Distance to the site's neighbours, change in volume per atom and maximum gap near the Fermi level across point defects in crystals that contain lanthanum

The table below gives distance to the site's neighbours, change in volume per atom and maximum gap near the Fermi level for 9 point defects in crystals that contain lanthanum, all calculated with PBEsol using Quantum ESPRESSO.

| crystal | crystal structure | defect | mean distance to neighbours (Å) | change in volume (%) | max. gap near the Fermi level (eV) |
|---|---|---|---|---|---|
| La2O3 | P-3m1 | 16.7% Si | 3.3119 | 16.0 | 0.705 |
| Cs2NaLaCl6 | Fm-3m | K-doped, cell of 40 atoms | 2.8307 | 3.5 | 4.992 |
| LaTaSi2O8 | I-4m2 | 25% Sb | 1.9829 | 5.8 | 1.127 |
| La3YO6 | P3m1 | F-doped, cell of 30 atoms | 2.4588 | 0.4 | 3.781 |
| La2AlFeO6 | C2/m | 16.7% N | 1.8820 | −1.7 | 0.374 |
| LiLa2FeO6 | R-3 | Mn-doped, cell of 40 atoms | 1.8471 | 0.2 | 0.431 |
| La2SO2 | P-3m1 | 25% As, +3% biaxial strain in the (0001) plane | 3.0924 | 1.8 | 1.952 |
| LaVO4 | I4_1/amd | 12.5% N | 1.7672 | 1.6 | 1.774 |
| LaTeCl | P4/nmm | 25% Ba | 3.2520 | 3.5 | 0.677 |

- Sorting by distance to the site's neighbours puts the crystals roughly, but not exactly, in order of rising change in volume per atom.
- La2SO2 with 25% As does not fit the trend. Compared with LaTaSi2O8 with 25% Sb, its distance to the site's neighbours is larger (3.0924 Å against 1.9829 Å), while its change in volume per atom is smaller (1.8 % against 5.8 %).
- For La2O3 with 16.7% Si the distance to the site's neighbours is 3.3119 Å and for LaTeCl with 25% Ba it is 3.2520 Å, nearly the same, while the change in volume per atom is 16.0 % for La2O3 with 16.7% Si and 3.5 % for LaTeCl with 25% Ba.
- Of all entries, La2O3 with 16.7% Si has the largest change in volume per atom, at 16.0 %, and La2AlFeO6 with 16.7% N has the smallest, at −1.7 %.